Worked example: minimum optical phonon frequency, elastic constant C13 and elastic constant C12 of crystals that contain germanium

The table below lists the minimum optical phonon frequency, elastic constant C13 and elastic constant C12 of 19 crystals that contain germanium, all calculated with MACE-MPA-0 in MACE.

\begin{tabular}{lrrrr}
\hline
crystal & structure & min. optical phonon at Γ (cm⁻¹) & C13 (GPa) & C12 (GPa) \\
\hline
CuGe3TeSe3 & P4/mmm & -79 & 23 & 18 \\
Si2GeSn2 & R3m & 29 & 44 & 38 \\
SiGe2Sn3 & P3m1 & 41 & 40 & 44 \\
Co3Ge2Se2 & R-3m & -94 & 81 & 72 \\
Mg3Si2GeN6 & P31m & 154 & 71 & 80 \\
Sr2RuGeO6 & I4/m & 28 & 116 & 87 \\
Ba2MoGeO6 & P4/mmm & -180 & 95 & 94 \\
ZrSi4Ge2C3 & P3m1 & 31 & 74 & 100 \\
V2GeSnC2 & P3m1 & 61 & 81 & 105 \\
CdGeCO & P3m1 & 53 & 84 & 117 \\
ZnGeN2 & R-3m & -94 & 66 & 132 \\
Ni2Pd5Si2Ge2 & P3m1 & 29 & 112 & 137 \\
TiNb2GeC4 & P3m1 & 72 & 150 & 139 \\
Sc2ZnGeO6 & P-6m2 & -43 & 106 & 146 \\
TiVGe & I4/mmm & 128 & 86 & 151 \\
In2CdGeO6 & P-6m2 & -156 & 45 & 152 \\
AlCoRuGe & P4mm & 139 & 138 & 157 \\
Fe3Co6Si2Ge & P-3m1 & 87 & 132 & 169 \\
ScRe6Ge6 & P6/mmm & -52 & 129 & 191 \\
\hline
\end{tabular}

Compare the elastic constant C13 with the elastic constant C12: where one is higher, the other is usually higher too. Sr2RuGeO6 and In2CdGeO6 go against this. The elastic constant C13 is higher for Sr2RuGeO6 (116 GPa) than for In2CdGeO6 (45 GPa), whereas the elastic constant C12 of Sr2RuGeO6, 87 GPa, is lower than that of In2CdGeO6, 152 GPa. The elastic constant C13 is highest for TiNb2GeC4, at 150 GPa, and lowest for CuGe3TeSe3, at 23 GPa.

The phonon frequencies listed here include negative numbers. These should be read as imaginary frequencies, which mean that this form of the structure is not stable.